We calculated the minimum direct gaps of 10 crystals that contain lutetium with PBE. The calculations were run in ABINIT, and the results are collected in the table below. The crystal structures were relaxed beforehand with PBEsol, a different method from the one used for the values here. The mean atomic mass is given from the formula of each crystal. No calculation of the structure enters it.

<table>
<tr><th>crystal</th><th>structure</th><th>minimum direct gap (eV)</th><th>mean atomic mass (u)</th></tr>
<tr><td>KLuHf2Se6</td><td>Amm2</td><td>0.9</td><td>104</td></tr>
<tr><td>LuNiSb</td><td>half-Heusler</td><td>1.2</td><td>118</td></tr>
<tr><td>LuCuIN</td><td>P3m1</td><td>1.3</td><td>95</td></tr>
<tr><td>Ba3Lu2S6</td><td>I4/mmm</td><td>1.5</td><td>87</td></tr>
<tr><td>LuCuBrN</td><td>P3m1</td><td>1.9</td><td>83</td></tr>
<tr><td>Lu2Ti2O7</td><td>Fd-3m</td><td>2.5</td><td>51</td></tr>
<tr><td>KLuS2</td><td>R-3m</td><td>3.1</td><td>70</td></tr>
<tr><td>Lu2SO2</td><td>P-3m1</td><td>3.2</td><td>83</td></tr>
<tr><td>La2LuScO6</td><td>Pm</td><td>3.6</td><td>59</td></tr>
<tr><td>LuTaO4</td><td>P2/c</td><td>4.4</td><td>70</td></tr>
</table>

The mean atomic mass and the minimum direct gap tend to run in opposite directions here. Where the mean atomic mass is higher, the minimum direct gap is mostly smaller. LuTaO4 and Lu2Ti2O7 show an exception. The mean atomic mass is higher for LuTaO4 (70 u, against 51 u for Lu2Ti2O7), yet the minimum direct gap of LuTaO4 is larger: 4.4 eV against 2.5 eV. The largest minimum direct gap in the table belongs to LuTaO4 (4.4 eV). The smallest minimum direct gap belongs to KLuHf2Se6 (0.9 eV).